Calculations with r2SCAN in the unnamed code were carried out for 10 crystals of space group Cmcm. The resulting mean nearest-neighbour distance, formation energy and density are summarized in the table. The mean atomic mass is not a result of the calculations but follows directly from the chemical formula.

```
crystal    mean nearest-neighbour distance (Å)  formation energy (eV/atom)  density (g/cm³)  mean atomic mass (u)
Ni2W                                     2.519                      -0.041            13.79                   100
Ta3Mo                                    2.800                      -0.082            15.28                   160
Al3NiCuIr                                2.469                      -0.481             8.37                    66
Al3NiCuRh                                2.463                      -0.510             6.54                    51
Ca2InN                                   2.510                      -0.839             3.95                    52
HfTi2AlN                                 2.255                      -1.083             7.10                    63
SrNiSO2                                  2.093                      -1.527             4.62                    42
SrBiIO2                                  2.541                      -2.068             6.49                    91
MgTi2O5                                  1.886                      -3.279             3.66                    25
SrLa2O4                                  2.415                      -3.406             5.86                    61
```

The highest formation energy in the table is found for Ni2W (-0.041 eV/atom), and the lowest formation energy for SrLa2O4 (-3.406 eV/atom). In most cases, the formation energy is higher where the density is higher. The tendency does not hold for SrBiIO2 and Ca2InN. With a density of 6.49 g/cm³, SrBiIO2 exceeds Ca2InN (3.95 g/cm³), but its formation energy, -2.068 eV/atom, is lower than that of Ca2InN, -0.839 eV/atom. For the remaining crystals the mean formation energy is -0.506 eV/atom, whereas for the 4 crystals that contain oxygen it is -2.570 eV/atom. Despite almost equal densities, 6.54 g/cm³ for Al3NiCuRh and 6.49 g/cm³ for SrBiIO2, the two differ markedly in formation energy: -0.510 eV/atom against -2.068 eV/atom.